Crystals of two elements: calculated band gaps

We compute the band gaps of 10 crystals of two elements with HSE06, using the unnamed code, and collect the results in the table below. We derive the mean atomic mass from each formula, independently of the calculations.

| crystal | mean atomic mass (u) | band gap (eV) |
|---|---|---|
| NaH (NiAs type) | 12.0 | 4.5 |
| SiF4 (I-43m) | 20.8 | 10.3 |
| Li2Se (antifluorite) | 31.0 | 3.8 |
| NiF2 (rutile) | 32.2 | 5.5 |
| GeSe2 (I-42d) | 76.9 | 2.5 |
| RbBr (P6_3/mmc) | 82.7 | 5.2 |
| ZrSe2 (CdI2 type) | 83.1 | 1.0 |
| SnSe2 (CdI2 type) | 92.2 | 1.4 |
| InI (Cmcm) | 120.9 | 1.9 |
| PbSe (Cmcm) | 143.1 | 1.7 |

The largest band gap belongs to SiF4 (10.3 eV) and the smallest band gap to ZrSe2 (1.0 eV). The band gap and the mean atomic mass run in opposite directions: where the band gap is larger, the mean atomic mass is usually lower. Compared with NaH, NiF2 has a larger band gap (5.5 eV against 4.5 eV), yet a higher mean atomic mass (32.2 u against 12.0 u), contrary to the trend.